Calculated with rev-vdW-DF2 in VASP 6.6.1, the extinction coefficient at 589 nm and onset of strong absorption of 10 crystals that contain selenium are summarized in the following table.

| crystal | structure | extinction coefficient at 589 nm | onset of absorption above 10 per μm (eV) |
|---|---|---|---|
| Bi2TeSe2 | R-3m | 5.1 | 1.11 |
| SnSe | Pnma | 2.6 | 1.27 |
| Hg4Se3S | Cc | 1.4 | 1.62 |
| MoSe2 | P6_3/mmc | 1.5 | 1.67 |
| WSe2 | P6_3/mmc | 0.9 | 1.82 |
| SiSe2 | CdI2 type | 0.6 | 1.84 |
| Hg4Se3S | Cm | 0.8 | 1.94 |
| Hg4Se3S | Pm | 0.8 | 1.94 |
| Hg4Se3S | P-1 | 0.7 | 1.95 |
| Se2C | Cmce | 0.2 | 2.18 |

A higher extinction coefficient at 589 nm mostly goes together with a lower onset of strong absorption. Exceptions do occur. Hg4Se3S (Cm) has a higher extinction coefficient at 589 nm than SiSe2 (0.8 against 0.6), yet its onset of strong absorption is higher (1.94 eV against 1.84 eV).